# A table of crystals of two elements and their formation energy, shear modulus and elastic constant C12

Below are calculated formation energy, shear modulus and elastic constant C12 for 9 crystals of two elements. The calculations used LDA and ran in VASP 6.6.1.

| crystal | formation energy (eV/atom) | shear modulus (GPa) | C12 (GPa) |
|---|---|---|---|
| HfSe2 (CdI2 type) | −1.33 | 27.9 | 23.4 |
| MoSe2 (P6_3/mmc) | −0.73 | 40.5 | 45.0 |
| Be5Pd (F-43m) | −0.34 | 146.4 | 59.2 |
| Be5Co (F-43m) | −0.21 | 146.8 | 72.9 |
| InAg3 (Cu3Au type) | −0.06 | 29.7 | 111.4 |
| NiMo3 (Pm-3n) | 0.02 | 117.1 | 162.5 |
| TiMo2 (CdI2 type) | −0.15 | 75.2 | 171.1 |
| MoAs (I4_1md) | −0.27 | 93.9 | 178.3 |
| FeNi3 (Cu3Au type) | −0.06 | 115.0 | 199.9 |

At the top for elastic constant C12 stands FeNi3, with 199.9 GPa. At the bottom stands HfSe2, with 23.4 GPa. Sort the crystals by elastic constant C12, and the formation energy mostly climbs along with it. MoAs and InAg3 go against the trend. The elastic constant C12 is 178.3 GPa for MoAs and 111.4 GPa for InAg3. But the formation energy is −0.27 eV/atom for MoAs and −0.06 eV/atom for InAg3, so it is lower for MoAs.